Results for single layers: ionisation energy, electron affinity and band gap

Using VASP at the PBEsol level, we calculated the ionisation energy, electron affinity and band gap of 14 single layers. The table summarizes the results.

```
crystal,ionisation energy (eV),electron affinity (eV),band gap (eV)
MgH2O2,4.42,1.12,3.295
PbBrF,7.06,4.11,2.958
PbTiO3,4.84,1.99,2.846
SnI2,5.81,3.88,1.934
Ga2InSe3,5.60,3.85,1.750
ZrF2,4.31,2.76,1.559
SrBiO2F,4.77,3.36,1.406
VReS4,5.70,4.37,1.326
Pb2SO,4.24,2.98,1.258
Zr4Se7S,6.40,5.59,0.816
Bi2Sb4Se9,5.50,4.97,0.532
ZrHfSe3S,5.62,5.26,0.358
HfSe3,5.18,5.01,0.174
Hf2TeSe3,4.97,4.95,0.000
```

MgH2O2 has the largest band gap in the table at 3.295 eV, while Hf2TeSe3 has the smallest at 0.000 eV. Crystals with a larger band gap tend to have a smaller electron affinity.

Compared with ZrF2, PbBrF has a larger band gap, 2.958 eV against 1.559 eV, and nevertheless a larger electron affinity, 4.11 eV against 2.76 eV. Zr4Se7S and Hf2TeSe3 break the trend as well: the band gap of Zr4Se7S is larger (0.816 eV against 0.000 eV), while its electron affinity is larger (5.59 eV against 4.95 eV). A mean band gap of 0.177 eV is found for the 3 crystals that contain hafnium, against 1.789 eV for all others.